We computed the c/a ratio, band gap and volume per atom of 6 crystals of space group R-3 that contain oxygen at the PBEsol level in the unnamed plane-wave code, and the table gathers the values.

```
crystal     c/a  band gap (eV)  volume per atom (Å³)
TiZnO3     2.73            3.1                 10.22
MgSnO3     2.67            2.7                 11.35
ZnSnO3     2.64            1.4                 11.41
Al2O3      2.79            5.8                  9.00
Ba2TaBiO6  2.40            2.5                 15.53
TiGeO3     3.97            1.1                 14.12
```

Crystals with a larger band gap tend to have a smaller volume per atom, though not necessarily without exceptions. Ba2TaBiO6 and ZnSnO3 run against this pattern. Ba2TaBiO6 has the larger band gap (2.5 eV vs. 1.4 eV), and still its volume per atom, 15.53 Å³, is larger than the 11.41 Å³ found for ZnSnO3. Ba2TaBiO6 has the largest volume per atom in the table, at 15.53 Å³, and Al2O3 has the smallest volume per atom, at 9.00 Å³.

It is worth keeping in mind that PBEsol usually yields band gaps smaller than the measured ones.